# Computed ionisation energy, band gap and electron affinity for films with (10-10) faces

For 14 films with (10-10) faces, the ionisation energy, band gap and electron affinity were calculated with HSEsol using VASP 6.6.1. The results are tabulated below. The calculations started from structures already relaxed with PBEsol.

```
crystal            crystal structure                     film  ionisation energy (eV)  band gap (eV)  electron affinity (eV)
InN(10-10)                  wurtzite                   12.3 Å                     5.8           0.88                   4.896
ZnO(10-10)                  wurtzite                   11.2 Å                     7.0           2.42                   4.616
In3Sb2P(10-10)                     –   12 Å, P at the surface                     5.3           0.95                   4.385
In3Sb2As(10-10)                    –  12 Å, As at the surface                     5.2           1.07                   4.146
Pb3Te2Se(10-10)                P-3m1                   15.5 Å                     4.9           0.91                   4.020
GaSb(10-10)                 wurtzite                   14.9 Å                     4.9           0.94                   3.921
InSb(10-10)                        –  12 Å, Sb at the surface                     5.0           1.16                   3.813
Si(10-10)                   P6_3/mmc         13.3 Å, H-capped                     4.9           1.29                   3.626
In3BiSb2(10-10)                    –  12 Å, Bi at the surface                     4.5           0.92                   3.537
ScAl2Ga3N6(10-10)               P31m                   14.5 Å                     6.8           3.58                   3.217
ZnSe(10-10)                 wurtzite                    3.4 Å                     6.4           3.34                   3.030
Al6SeC3S2(10-10)                P31m                   15.5 Å                     5.2           2.25                   2.963
SnC(10-10)                    P6_3mc          9.2 Å, H-capped                     5.1           2.71                   2.348
C(10-10)                    P6_3/mmc          8.7 Å, H-capped                     3.7           2.88                   0.826
```

In most cases, a crystal with a larger band gap showed a smaller electron affinity. One case ran the other way: ZnO(10-10), with the larger band gap (2.42 eV against 0.92 eV for In3BiSb2(10-10)), had an electron affinity of 4.616 eV, larger than the 3.537 eV of In3BiSb2(10-10). The 5 crystals that contain indium had a mean band gap of 1.00 eV. The others had a mean of 2.26 eV. At the top of the range for band gap stood ScAl2Ga3N6(10-10) with 3.58 eV, and at the bottom stood InN(10-10) with 0.88 eV.